r2SCAN calculations in the unnamed code supplied the mean nearest-neighbour distance, density and formation energy of the 16 crystals that contain tantalum in the following table.

| crystal | structure | mean nearest-neighbour distance (Å) | density (g/cm³) | formation energy (eV/atom) |
|---|---|---|---|---|
| Ta2MoO8 | Cmm2 | 1.8677 | 6.4 | -2.6909 |
| MgTaNbO6 | P-42_1m | 1.9894 | 6.4 | -3.0450 |
| ScTaO4 | Cmmm | 1.9963 | 6.8 | -3.4346 |
| Ba5Ta2Nb2O15 | P-3m1 | 2.0955 | 7.1 | -3.2714 |
| HfTa3O8 | P4/mmm | 2.1419 | 11.3 | -2.8100 |
| TiTaNb2C4 | P4mm | 2.1798 | 8.8 | -0.8209 |
| TaMo2N3 | R32 | 2.1881 | 11.1 | -0.7201 |
| Ta3NiSi4 | Pm | 2.3999 | 10.2 | -0.3397 |
| Ta3PtSi4 | Pm | 2.4670 | 11.6 | -0.3218 |
| TaCr2 | P6_3/mmc | 2.5487 | 11.5 | 0.0703 |
| TaNbTeSe7 | P1 | 2.6180 | 6.7 | -0.5435 |
| TaWSi2Ge2 | Cm | 2.6641 | 10.6 | -0.1561 |
| TaMo3 | Fm-3m | 2.7557 | 12.1 | -0.1228 |
| Ta4Al3Ru | Im-3m | 2.7617 | 11.6 | -0.0071 |
| TiTa4Mo5 | P4/mmm | 2.7727 | 12.6 | -0.1558 |
| TiTa | P-3m1 | 2.8802 | 10.6 | 0.1636 |

On the whole, the mean nearest-neighbour distance is larger where the formation energy is higher. An exception is Ta2MoO8: its formation energy is higher than that of Ba5Ta2Nb2O15 (-2.6909 eV/atom against -3.2714 eV/atom), yet its mean nearest-neighbour distance is smaller (1.8677 Å against 2.0955 Å). A mean formation energy of -3.0504 eV/atom is found for the 5 crystals that contain oxygen, and of -0.2685 eV/atom for the rest.